## Crystals that contain platinum: calculated density and mean nearest-neighbour distance

We calculated the density and mean nearest-neighbour distance of 11 crystals that contain platinum with EAM, using LAMMPS, and collect the results in the table below. Unlike the other columns, the mean atomic mass does not result from the calculations and is obtained from the formula alone.

| crystal | mean atomic mass (u) | density (g/cm³) | mean nearest-neighbour distance (Å) |
|---|---|---|---|
| Al4NiPt (I422) | 60.3 | 6.226 | 2.605 |
| FeNi6Pt (R-3m) | 75.4 | 11.214 | 2.471 |
| NiCu6Pt (P4/mmm) | 79.4 | 11.330 | 2.526 |
| Fe3NiPdPt (P3m1) | 88.0 | 12.056 | 2.444 |
| NiCu3Pt (P3m1) | 88.9 | 11.321 | 2.390 |
| FeNi2Pt (R-3m) | 92.1 | 12.797 | 2.514 |
| FeCoNi4Pt2 (Pmmm) | 92.5 | 13.261 | 2.534 |
| Ni2Pt (I4/mmm) | 104.2 | 14.615 | 2.487 |
| FeNi2Pt3 (P4/mmm) | 126.4 | 16.561 | 2.593 |
| PdPt4 (C2/m) | 177.3 | 19.721 | 2.755 |
| AgAu3Pt (P1) | 178.8 | 18.101 | 2.788 |

Values of the density span the interval between 6.226 g/cm³, found for Al4NiPt, and 19.721 g/cm³, found for PdPt4. The mean atomic mass and the density are positively correlated: where the mean atomic mass is higher, the density is usually higher too. For NiCu3Pt and NiCu6Pt the trend is reversed: NiCu3Pt has the higher mean atomic mass of the two (88.9 u against 79.4 u), while its density is lower (11.321 g/cm³ against 11.330 g/cm³). Dividing the mean atomic mass, in u, by the volume per atom, in Å³, and multiplying the result by 1.6605 yields the density in g/cm³.